Computed band gaps of crystals with the cubic perovskite structure

For 8 crystals with the cubic perovskite structure, I calculated the band gaps with Hartree–Fock in the unnamed plane-wave code, and the results are in the table below. Unlike the other columns, the mean atomic mass is simply worked out from the formula.

```
crystal,band gap (eV),mean atomic mass (u)
KMgF3,19.79,24
KZnF3,17.19,32
RbZnF3,17.19,42
LaAlO3,13.02,43
BaZrO3,13.24,55
BaSnO3,11.53,61
CsPbBr3,7.02,116
CsPbI3,6.34,144
```

In terms of band gap, the range runs from 6.34 eV for CsPbI3 up to 19.79 eV for KMgF3. On the whole, the mean atomic mass falls as the band gap rises in this table. Compare BaZrO3 with LaAlO3. The band gap of BaZrO3 is larger (13.24 eV against 13.02 eV), and still its mean atomic mass of 55 u is higher than that of LaAlO3, which is 43 u. Taking the 3 crystals that contain fluorine, the mean band gap is 18.06 eV, against 10.23 eV for the rest.